Poisson's ratio, bulk modulus and volume per atom of crystals that contain selenium

Here are 12 crystals that contain selenium. The columns show Poisson's ratio, bulk modulus and volume per atom. These are calculated values. The method is PET-OMat-S, and the program is UPET.

| crystal | structure | Poisson's ratio | bulk modulus (GPa) | volume per atom (Å³) |
|---|---|---|---|---|
| SnSe2 | I-42d | 0.2181 | 8 | 34.57 |
| ZnHg2Se3 | C2 | 0.2465 | 14 | 27.23 |
| Zn2TeSe | P-4m2 | 0.2897 | 48 | 26.55 |
| GaInSe3 | P6_3/mmc | 0.3659 | 52 | 25.88 |
| BaAg2Se2 | I4/mmm | 0.3357 | 47 | 25.61 |
| Li2AlGaSe4 | Pc | 0.2803 | 36 | 23.87 |
| Zn3CdSeS3 | P3m1 | 0.3056 | 61 | 22.48 |
| TlFe3Se3 | P6_3/m | 0.3405 | 26 | 21.83 |
| GeSeS | Imma | 0.2725 | 44 | 21.76 |
| CuAgP2Se2 | Pmc2_1 | 0.3515 | 57 | 21.59 |
| ZnFe2Se4 | spinel | 0.3088 | 66 | 19.15 |
| CoHSe2 | Cmcm | 0.3636 | 77 | 16.78 |

- GaInSe3 has the highest Poisson's ratio in the table, at 0.3659. SnSe2 has the lowest, at 0.2181.
- Compare the Poisson's ratio with the bulk modulus. Crystals with a higher Poisson's ratio mostly have a higher bulk modulus too. This is a tendency, not a rule.
- Not every pair fits. TlFe3Se3 has the higher Poisson's ratio, 0.3405 compared with 0.2897 for Zn2TeSe. Its bulk modulus, 26 GPa, is lower than the 48 GPa of Zn2TeSe.